## Calculated defect formation energy, maximum shift of a host atom, outward shift of the neighbours and maximum atomic spin moment for point defects in crystals that contain silicon

This table holds defect formation energy, maximum shift of a host atom, outward shift of the neighbours and maximum atomic spin moment of 6 point defects in crystals that contain silicon, each computed with PBE using the unnamed code.

| crystal | crystal structure | defect | defect formation energy (eV) | max. shift of a host atom (Å) | mean outward shift of neighbours (Å) | max. spin moment of an atom (μB) |
|---|---|---|---|---|---|---|
| Si3GeSn4O16 | Imm2 | Sn vacancy (site 3 of 4), cell of 23 atoms | 10.200 | 0.13 | 0.067 | 0.475 |
| BaEuSi4 | P-3m1 | Ba vacancy, cell of 23 atoms | 2.478 | 0.05 | -0.046 | 6.671 |
| HfCoNiSi2 | I-4m2 | Ni-on-Co antisite, cell of 25 atoms | -0.082 | 0.01 | 0.013 | 0.508 |
| Co2Si | Pnma | Co vacancy (site 1 of 2), cell of 23 atoms | 0.445 | 0.15 | -0.034 | 0.442 |
| ZnSiO3 | C2/m | Si vacancy, cell of 29 atoms | 12.774 | 0.75 | 0.185 | 0.496 |
| Y2Si2O7 | C2/m | Y vacancy, cell of 32 atoms | 14.359 | 0.54 | 0.326 | 0.270 |

The defect formation energy is highest for the Y vacancy in Y2Si2O7 and lowest for the Ni-on-Co antisite in HfCoNiSi2, at 14.359 eV and -0.082 eV. In most cases a higher defect formation energy comes with a larger outward shift of the neighbours. Not every pair follows this. For the Ba vacancy in BaEuSi4 the defect formation energy is 2.478 eV, for the Ni-on-Co antisite in HfCoNiSi2 it is -0.082 eV, yet the outward shift of the neighbours of the Ba vacancy in BaEuSi4, at -0.046 Å, is smaller than the 0.013 Å of the Ni-on-Co antisite in HfCoNiSi2.